Calculated change in volume per atom, distance to the site's neighbours and substitution energy of point defects in crystals that contain tellurium

Using UPET 0.3.1 at the PET-MAD-S 1.6 level, we obtain the change in volume per atom, distance to the site's neighbours and substitution energy of 8 point defects in crystals that contain tellurium, listed in the table.

```
crystal      crystal structure                      defect  change in volume (%)  mean distance to neighbours (Å)  substitution energy (eV)
HgCdTe2                   P3m1  Al-doped, cell of 36 atoms                 -0.80                           2.6683                     -0.85
NbTe2                     C2/m  Se-doped, cell of 27 atoms                 -1.15                           2.5881                     -0.67
Zr6FeTe2                 P-62m  Se-doped, cell of 27 atoms                 -1.45                           2.9280                     -0.58
Ge4Sn3Te6Se                 Cm  Al-doped, cell of 42 atoms                 -1.14                           2.9458                     -0.50
SnTe                 rock salt  Se-doped, cell of 32 atoms                 -0.21                           3.1412                     -0.21
PbTe                 rock salt  Cd-doped, cell of 32 atoms                 -1.26                           3.1679                      0.34
ReMoTe2S2                 Imm2  Cl-doped, cell of 24 atoms                 -0.12                           2.4074                      0.49
Mg2BeCd2Te5                R3m  As-doped, cell of 30 atoms                 -1.57                           2.5237                      1.23
```

The substitution energy spans from -0.85 eV for Al-doped HgCdTe2 to 1.23 eV for As-doped Mg2BeCd2Te5. Comparing the distance to the site's neighbours with the substitution energy, we see no consistent pattern.

Each defect is neutral, and its energy takes the pure elements as the source and sink of the exchanged atoms.